Results for films that contain sulfur: ionisation energy and electron affinity

In VASP 6.6.1, we ran LDA calculations on 6 films that contain sulfur. The table holds the resulting ionisation energy and electron affinity. Note the two steps: the structures were relaxed with HSE06, and the properties were calculated afterwards with a different method.

```
crystal            crystal structure    film  ionisation energy (eV)  electron affinity (eV)
Sr2ZnCu2S2O2(100)             I4/mmm   4.0 Å                    2.53                    2.40
CaCu2S2(11-20)                 P-3m1   3.8 Å                    4.32                    3.05
Cu2SiS3(100)                  Cmc2_1   5.4 Å                    5.45                    3.91
Ag3AsS4(100)                  Pmn2_1   3.9 Å                    5.67                    4.26
AlCu2BS4(100)                    I-4  10.1 Å                    5.76                    4.87
RhSbS(001)                     P2_13   9.0 Å                    5.09                    4.99
```

Of all crystals in the table, AlCu2BS4(100) has the highest ionisation energy (5.76 eV), and Sr2ZnCu2S2O2(100) has the lowest ionisation energy (2.53 eV). In most cases, the crystals whose ionisation energy is higher are also those whose electron affinity is larger. One exception is Ag3AsS4(100), whose ionisation energy of 5.67 eV is higher than the 5.09 eV of RhSbS(001), whilst its electron affinity, 4.26 eV, is smaller than 4.99 eV.